We consider 10 crystals that contain antimony. Their band gap and effective hole mass, given in the table, are results of r2SCAN calculations carried out in GPAW. The crystal structures used here had previously been relaxed with PBEsol. It should be kept in mind that the mean atomic mass follows from the formula alone and is not a computed result.

```json
[
  {"crystal": "Al2GaInSb4 (Pm)", "band gap (eV)": 0.58, "hole mass (mₑ)": 0.1, "mean atomic mass (u)": 90.7},
  {"crystal": "AlGa2Sb3 (P3m1)", "band gap (eV)": 0.72, "hole mass (mₑ)": 0.1, "mean atomic mass (u)": 88.6},
  {"crystal": "AlGaSbAs (R3m)", "band gap (eV)": 0.86, "hole mass (mₑ)": 0.2, "mean atomic mass (u)": 73.3},
  {"crystal": "LiSbTe2 (R-3m)", "band gap (eV)": 0.94, "hole mass (mₑ)": 0.5, "mean atomic mass (u)": 96.0},
  {"crystal": "Li9BiSb2 (Immm)", "band gap (eV)": 0.98, "hole mass (mₑ)": 0.3, "mean atomic mass (u)": 42.9},
  {"crystal": "Ga2Sb2As3P (Pm)", "band gap (eV)": 1.00, "hole mass (mₑ)": 0.4, "mean atomic mass (u)": 79.8},
  {"crystal": "Al3SbAs2 (P3m1)", "band gap (eV)": 1.07, "hole mass (mₑ)": 0.3, "mean atomic mass (u)": 58.8},
  {"crystal": "Li3Sb (Fm-3m)", "band gap (eV)": 1.11, "hole mass (mₑ)": 0.3, "mean atomic mass (u)": 35.6},
  {"crystal": "Al3SbAs2 (Cmc2_1)", "band gap (eV)": 1.81, "hole mass (mₑ)": 0.3, "mean atomic mass (u)": 58.8},
  {"crystal": "B12SbP (R3m)", "band gap (eV)": 2.80, "hole mass (mₑ)": 0.6, "mean atomic mass (u)": 20.2}
]
```

A general tendency may be observed here: the larger the band gap, the larger, as a rule, the effective hole mass. One exception is Li3Sb. Its band gap of 1.11 eV exceeds the 0.94 eV of LiSbTe2, while its effective hole mass, at 0.3 mₑ, is smaller than that of LiSbTe2, at 0.5 mₑ. Averaged over the 5 crystals that contain aluminium, the effective hole mass is 0.2 mₑ. For the remaining crystals the mean is 0.4 mₑ.